Collected here are the density of states near the Fermi level and maximum atomic spin moment of 7 point defects in crystals that contain iron. None of the values is taken from experiment, since each was obtained in an LDA calculation with SIESTA 5.4.2. The crystal structures were taken from an earlier relaxation with PBEsol.

| crystal | crystal structure | defect | DOS within 0.4 eV of the Fermi level (states/eV per atom) | max. spin moment of an atom (μB) |
|---|---|---|---|---|
| YScFe4 | F-43m | Y vacancy, cell of 23 atoms | 1.1 | 1.722 |
| FeNi5Pt2 | P4/mmm | 5% Pd | 1.3 | 2.809 |
| FeCo2B | Pnma | 25% Mn | 1.0 | 2.461 |
| LiFeP | P4/nmm | 12.5% Cr | 0.6 | 0.722 |
| Fe3Co | R-3m | 20% Ni | 1.0 | 2.379 |
| HfFeGe | P-62m | Ge vacancy (next to 6 Fe and 3 Hf), cell of 26 atoms | 0.7 | 1.090 |
| Mn3Fe3Co2 | P-4m2 | 16.7% Ni | 1.3 | 2.540 |

The maximum atomic spin moment and the density of states near the Fermi level broadly rise together: crystals whose maximum atomic spin moment is larger usually also have a higher density of states near the Fermi level. One pair that departs from this trend is FeCo2B with 25% Mn and the Y vacancy in YScFe4. Although the maximum atomic spin moment of FeCo2B with 25% Mn is larger (2.461 μB compared with 1.722 μB), its density of states near the Fermi level of 1.0 states/eV per atom is lower than the 1.1 states/eV per atom found for the Y vacancy in YScFe4.